## Crystals of space group Pbcn and their calculated volume per atom, formation energy and density

We consider 6 crystals of space group Pbcn. Their volume per atom, formation energy and density were calculated at the PBEsol level with Quantum ESPRESSO and are listed in the table. The mean atomic mass is given for reference and follows from the formula, not from the calculations.

```
crystal,mean atomic mass (u),volume per atom (Å³),formation energy (eV/atom),density (g/cm³)
ZrO2,41.1,12.232,-3.48,5.6
SnO2,50.2,11.990,-1.74,7.0
GeO2,34.9,9.248,-1.73,6.3
In2O3,55.5,12.263,-1.65,7.5
PbO2,79.7,13.676,-0.91,9.7
Ir2Se3,124.3,18.020,-0.27,11.5
```

As a rule, though not without exceptions, the crystals with the higher densities also show the higher formation energies. Compared with GeO2, SnO2 has a higher density (7.0 g/cm³ versus 6.3 g/cm³) but a formation energy that is lower (-1.74 eV/atom versus -1.73 eV/atom), contrary to the general tendency. In the series GeO2 -1.73 eV/atom, SnO2 -1.74 eV/atom, PbO2 -0.91 eV/atom, only one element changes, moving down a group of the periodic table, but the formation energy does not change in one direction throughout.